Table of mean nearest-neighbour distance, maximum atomic spin moment, density of states near the Fermi level and density for crystals that contain manganese

Each of the 8 crystals that contain manganese in this table has its mean nearest-neighbour distance, maximum atomic spin moment, density of states near the Fermi level and density given, calculated with MS2 in GPAW.

<table>
<tr><th>crystal</th><th>structure</th><th>mean nearest-neighbour distance (Å)</th><th>max. spin moment of an atom (μB)</th><th>DOS within 0.2 eV of the Fermi level (states/eV per atom)</th><th>density (g/cm³)</th></tr>
<tr><td>MnPt3</td><td>Cu3Au type</td><td>2.742</td><td>3.8</td><td>0.72</td><td>18.22</td></tr>
<tr><td>MnAu2Sn</td><td>Heusler</td><td>2.861</td><td>4.0</td><td>0.26</td><td>13.07</td></tr>
<tr><td>MnAu</td><td>CsCl type</td><td>2.761</td><td>4.0</td><td>0.45</td><td>12.91</td></tr>
<tr><td>MnPd</td><td>CsCl type</td><td>2.679</td><td>4.0</td><td>0.50</td><td>9.05</td></tr>
<tr><td>MnNi3</td><td>Cu3Au type</td><td>2.497</td><td>3.3</td><td>0.50</td><td>8.71</td></tr>
<tr><td>Mn3Ge</td><td>Cu3Au type</td><td>2.578</td><td>2.0</td><td>1.16</td><td>8.14</td></tr>
<tr><td>Mn2TeSe</td><td>P4/mmm</td><td>2.794</td><td>4.3</td><td>0.30</td><td>6.00</td></tr>
<tr><td>MnCu2PbS4</td><td>I-42m</td><td>2.359</td><td>3.7</td><td>0.43</td><td>5.09</td></tr>
</table>

Crystals with a larger mean nearest-neighbour distance mostly have a larger maximum atomic spin moment too. Compare Mn3Ge and MnCu2PbS4. The mean nearest-neighbour distance of Mn3Ge is larger, 2.578 Å against 2.359 Å, but its maximum atomic spin moment is smaller: 2.0 μB against 3.7 μB. The maximum atomic spin moment ranges from 2.0 μB for Mn3Ge up to 4.3 μB for Mn2TeSe.